Data for point defects in crystals that contain iron: maximum atomic spin moment and density of states near the Fermi level

Below are 11 point defects in crystals that contain iron with their maximum atomic spin moment and density of states near the Fermi level. All values are calculated, with r2SCAN in VASP. Before the calculations, the crystal structures had been relaxed with PBEsol.

```
crystal    crystal structure                       defect  max. spin moment of an atom (μB)  DOS within 0.4 eV of the Fermi level (states/eV per atom)
LaFeO3                  R-3c                       25% Cd                               3.7                                                      0.289
SrFeO2                P4/mmm   Ga-doped, cell of 32 atoms                               3.4                                                      0.298
Fe3Co                   R-3m                       20% Ni                               2.7                                                      0.467
Fe5Si3              P6_3/mcm   Co-doped, cell of 32 atoms                               2.2                                                      0.617
FeNiPt2               P4/mmm                       25% Co                               3.4                                                      0.624
ZrFe2            cubic Laves   Pt-doped, cell of 24 atoms                               2.3                                                      0.652
Fe2Co3Ni3               P4mm                     16.7% Zn                               2.9                                                      0.664
Fe3Co4                  I4mm                       25% Pd                               3.0                                                      0.665
Fe2Co3Ag3               P4mm                       25% Ni                               3.1                                                      0.682
Fe2Ni3Pt3               P4mm                     16.7% Au                               3.4                                                      0.692
YScFe4                 F-43m  Y vacancy, cell of 23 atoms                               2.4                                                      0.907
```

I see no clear relation between the maximum atomic spin moment and the density of states near the Fermi level in this table. The density of states near the Fermi level of the Y vacancy in YScFe4, 0.907 states/eV per atom, is the highest in the table, and that of LaFeO3 with 25% Cd, 0.289 states/eV per atom, is the lowest.